# Results for crystals of two elements: extinction coefficient at 193 nm, refractive index at 193 nm and refractive index at 589 nm

Elk was used with LDA to calculate the extinction coefficient at 193 nm, refractive index at 193 nm and refractive index at 589 nm of 7 crystals of two elements. The table gives the results. The crystal structures were relaxed beforehand with r2SCAN. Mean atomic mass depends only on the formula. It is not a result of the calculations.

| crystal | mean atomic mass (u) | extinction coefficient at 193 nm | refractive index at 193 nm | refractive index at 589 nm |
|---|---|---|---|---|
| TaAg (CsCl type) | 144.41 | 2.45 | 1.966 | 2.393 |
| Ti5Si3 (P6_3/mcm) | 40.45 | 2.54 | 2.086 | 2.960 |
| InTe (I4/mcm) | 121.21 | 1.97 | 0.845 | 4.947 |
| W2Si (P-31m) | 131.92 | 2.77 | 1.277 | 4.888 |
| TiIr (CsCl type) | 120.04 | 2.50 | 1.104 | 3.963 |
| MoSi2 (P6_222) | 50.71 | 3.72 | 2.137 | 4.948 |
| Hf5Si3 (P6_3/mcm) | 122.09 | 2.69 | 2.085 | 3.457 |

The refractive index at 193 nm is highest for MoSi2 and lowest for InTe. The values are 2.137 and 0.845. Where the refractive index at 193 nm is higher, the extinction coefficient at 193 nm is mostly higher too.

Check Ti5Si3 and W2Si for yourself. Ti5Si3 has the higher refractive index at 193 nm (2.086, against 1.277 for W2Si), yet its extinction coefficient at 193 nm (2.54) is lower than that of W2Si (2.77). The mean refractive index at 193 nm is 1.896 for the 4 crystals that contain silicon. It is 1.305 for the remaining ones.